Values of work function, surface energy and density of states near the Fermi level are given for 9 films that contain tantalum. They were obtained from PBEsol calculations run in the unnamed plane-wave code.

```
crystal          crystal structure    film  work function (eV)  surface energy (J/m²)  DOS within 0.2 eV of the Fermi level (states/eV per atom)
Ta2Ni3(110)                 P4/nmm   4.4 Å                 4.6                    2.4                                                       0.71
TiTaSi4(100)                  Amm2   3.5 Å                 4.7                    2.3                                                       0.99
TiTa2NbO8(010)                Imm2   6.9 Å                 3.9                    0.9                                                       0.55
TaNb2N3(11-20)               P-6m2   5.9 Å                 4.2                    3.2                                                       0.62
Ta2Nb2C3(11-20)                R3m   6.2 Å                 3.9                    3.6                                                       0.71
TaWMoP3(11-20)                P3m1   8.1 Å                 4.5                    2.7                                                       0.75
TaSi2(001)                  I4/mmm  16.3 Å                 4.2                    2.1                                                       0.30
Ta2CoRu(110)                P4/mmm   4.3 Å                 4.4                    2.4                                                       0.83
TaWMo(100)                    I4mm   9.5 Å                 4.3                    4.0                                                       0.95
```

The density of states near the Fermi level is highest for TiTaSi4(100) and lowest for TaSi2(001), at 0.99 states/eV per atom and 0.30 states/eV per atom respectively. A higher density of states near the Fermi level mostly goes with a larger work function in these crystals. The trend does not hold for TaWMo(100) relative to Ta2Ni3(110): density of states near the Fermi level 0.95 states/eV per atom against 0.71 states/eV per atom, work function 4.3 eV against 4.6 eV. The crystal with the higher density of states near the Fermi level thus has the smaller work function.